The data set contains 9 crystals that contain barium. For each, the maximum zone-centre phonon frequency without LO shift, band gap, bulk modulus and effective electron mass were calculated with PBE, using GPAW.

```
crystal,structure,"max. phonon at Γ, no LO shift (cm⁻¹)",band gap (eV),bulk modulus (GPa),electron mass (mₑ)
BaSeS,Cc,330.6,1.0,32.53,0.3
Ba4Se3O,Pm-3m,135.3,1.4,38.78,0.4
BaTiO3,cubic perovskite,453.0,1.7,163.16,0.6
Ba4TeSe3,Pm-3m,125.0,1.8,33.34,0.4
BaO,rock salt,86.9,2.1,68.62,0.5
Ba2NbBiO6,Fm-3m,747.4,2.2,124.29,1.0
Ba2ZrTiO6,Fm-3m,743.7,2.3,156.96,0.6
Ba2SrO3,P-3m1,393.4,2.5,72.62,0.5
BaPbF4,R-3m,281.6,4.7,60.12,0.6
```

The bulk modulus and the effective electron mass broadly increase together: where the bulk modulus is higher, the effective electron mass is usually larger. BaTiO3 and Ba2NbBiO6 run against the tendency: with a bulk modulus of 163.16 GPa against 124.29 GPa, BaTiO3 has the higher bulk modulus, whereas its effective electron mass, 0.6 mₑ against 1.0 mₑ, is smaller. Ba2SrO3 and BaPbF4 also do not follow the tendency. The bulk modulus of Ba2SrO3 is 72.62 GPa and that of BaPbF4 is 60.12 GPa, so Ba2SrO3 has the higher bulk modulus. Its effective electron mass, however, is 0.5 mₑ, which is smaller than the 0.6 mₑ of BaPbF4. For the 3 crystals that contain selenium, the bulk modulus averages 34.88 GPa. The other crystals average 107.63 GPa.